This entry collects band gap and mean nearest-neighbour distance of 9 sheets that contain chlorine. We calculated everything with LDA, using SIESTA.

| crystal | form | band gap (eV) | mean nearest-neighbour distance (Å) |
|---|---|---|---|
| BiTeCl | 3 layers | 0.47 | 2.952 |
| Zr2As2BrCl | single layer | 1.06 | 2.637 |
| AgBiPCl | single layer | 0.00 | 2.610 |
| CdCl2 | parallel, Cl over a deeper Cl | 3.88 | 2.604 |
| ZrSnP2Cl2 | single layer | 0.00 | 2.467 |
| ZrMoP2Cl2 | single layer | 0.00 | 2.451 |
| NiBrCl | single layer | 0.42 | 2.392 |
| ZrNCl | 2 layers | 1.76 | 2.313 |
| GaCCl | single layer | 0.00 | 1.997 |

The 3 crystals that contain phosphorus have a mean band gap of 0.00 eV. For the others the mean is 1.26 eV. In this table, band gap and mean nearest-neighbour distance don't show any clear relation.